For this report I calculated the mean nearest-neighbour distance and work function of 8 films with (0001) faces with PBEsol, using VASP, and the results are collected in the table.

| crystal | crystal structure | film | mean nearest-neighbour distance (Å) | work function (eV) |
|---|---|---|---|---|
| Cu(0001) | – | 8 Å, Cu at the surface | 2.506 | 4.91 |
| Y(0001) | hcp | 16.7 Å | 3.444 | 3.32 |
| AlCo2(0001) | – | 7 Å, Co at the surface | 2.421 | 4.81 |
| GaInAu2Ge(0001) | – | 13 Å, Ge at the surface | 2.617 | 4.35 |
| In2Pt3(0001) | P6_3/mmc | 13.7 Å | 2.720 | 4.89 |
| CdAg3(0001) | P6_3/mmc | 9.6 Å | 2.880 | 4.67 |
| MnFe2(0001) | P-3m1 | 4.8 Å | 2.232 | 4.33 |
| TiNbSi4(0001) | – | 9 Å, Ti at the surface | 2.562 | 3.95 |

The mean nearest-neighbour distance ranges from 2.232 Å for MnFe2(0001) to 3.444 Å for Y(0001). As far as this table shows, the work function does not follow the mean nearest-neighbour distance in any obvious way.